## Crystals that contain antimony: density and volume per atom

Below are 10 crystals that contain antimony with their density and volume per atom. We computed them with PBE, using VASP. Mean atomic masses come from the formulas, not from the calculations.

| crystal | density (g/cm³) | volume per atom (Å³) | mean atomic mass (u) |
|---|---|---|---|
| GaRe2Sb3 (P6/mmm) | 10.84 | 20.62 | 134.6 |
| OsB2Sb3 (P-4m2) | 7.74 | 20.64 | 96.2 |
| Ru3Sb5 (Pm-3m) | 8.69 | 21.78 | 114.0 |
| Ga3SbAs2 (Imm2) | 5.17 | 25.76 | 80.1 |
| GaSb3 (P4/mmm) | 6.89 | 26.21 | 108.8 |
| HfAu3Sb (Pm-3m) | 10.66 | 27.75 | 178.2 |
| GaSbTe2S (Pmmm) | 4.78 | 33.24 | 95.7 |
| In3BiSb2 (P3m1) | 5.84 | 37.75 | 132.8 |
| InSb3 (ReO3 type) | 4.16 | 47.86 | 120.0 |
| K3SbI (Pm-3m) | 2.25 | 54.07 | 73.2 |

Where the volume per atom is larger, the density is usually lower. HfAu3Sb and OsB2Sb3 break the trend. With 27.75 Å³, the volume per atom of HfAu3Sb is larger than the 20.64 Å³ of OsB2Sb3. The density of HfAu3Sb is higher, though: 10.66 g/cm³ against 7.74 g/cm³.

The mean atomic mass of HfAu3Sb is 178.2 u, and that of OsB2Sb3 is 96.2 u. This is why HfAu3Sb is denser despite its larger volume per atom. Density is mean atomic mass divided by volume per atom. Of all crystals here, K3SbI has the largest volume per atom (54.07 Å³) and GaRe2Sb3 the smallest volume per atom (20.62 Å³).